This table covers 13 films with (11-20) faces. Its columns hold the density of states near the Fermi level and work function, which we obtain from r2SCAN+SOC calculations in the unnamed plane-wave code. All structures here are relaxed beforehand with PBEsol.

\begin{tabular}{lrrrr}
\hline
crystal & crystal structure & film & DOS within 0.2 eV of the Fermi level (states/eV per atom) & work function (eV) \\
\hline
Li4Ag2PbBi(11-20) & R3m & 4.7 Å & 0.242 & 3.699 \\
HfTa2Si3C6(11-20) & – & 10 Å, Hf at the surface & 0.269 & 3.023 \\
Si7Pb(11-20) & R3m & 3.9 Å & 0.301 & 4.491 \\
Al2CuAg(11-20) & P-6m2 & 8.5 Å & 0.324 & 4.201 \\
TiTaC2(11-20) & R-3m & 7.7 Å & 0.326 & 3.932 \\
GaInTe2(11-20) & R-3m & 8.5 Å & 0.348 & 4.684 \\
Ta10Si2C3S5(11-20) & – & 8 Å, Si at the surface & 0.490 & 4.589 \\
Ta2BP(11-20) & – & 8 Å, B at the surface & 0.496 & 4.413 \\
InCuO2(11-20) & P3m1 & 8.6 Å & 0.545 & 4.816 \\
Ta10Al2B3P5(11-20) & – & 8 Å, Al at the surface & 0.569 & 4.742 \\
La2Al2I(11-20) & P6\_3/mmc & 6.5 Å & 0.784 & 3.317 \\
RuW(11-20) & R-3m & 4.1 Å & 0.877 & 4.058 \\
Th3Zn4Hg2(11-20) & – & 7 Å, Zn at the surface & 0.961 & 3.705 \\
\hline
\end{tabular}

Across the table, the density of states near the Fermi level and the work function vary without a clear pattern between them. The work function is largest for InCuO2(11-20) and smallest for HfTa2Si3C6(11-20): 4.816 eV against 3.023 eV.